For 10 crystals that contain calcium, minimum optical phonon frequency and elastic constant C11 were calculated with MACE-MPA-0 in MACE and are tabulated below.

```
crystal	min. optical phonon at Γ (cm⁻¹)	C11 (GPa)
Ca2GaCuTe4 (I-42m)	38	31.25
K2Ca2BiAs (P4mm)	58	44.09
BaCaNb2O6 (Fm-3m)	-152	325.94
CaGe2PbO6 (Fm-3m)	-160	257.50
CaZnPt3O8 (R3m)	97	221.25
CaMg4Mn (P-6m2)	32	52.65
CaPbO2 (P-6m2)	85	139.52
CaBeO2 (I-42d)	131	270.23
CaCoNiP2 (I-4m2)	131	231.74
BaCaHg2O4 (P4/mmm)	-102	186.73
```

Across the table, the elastic constant C11 gives little indication of the minimum optical phonon frequency. Where the phonon table shows a negative frequency, the mode is imaginary and the structure is unstable in this form.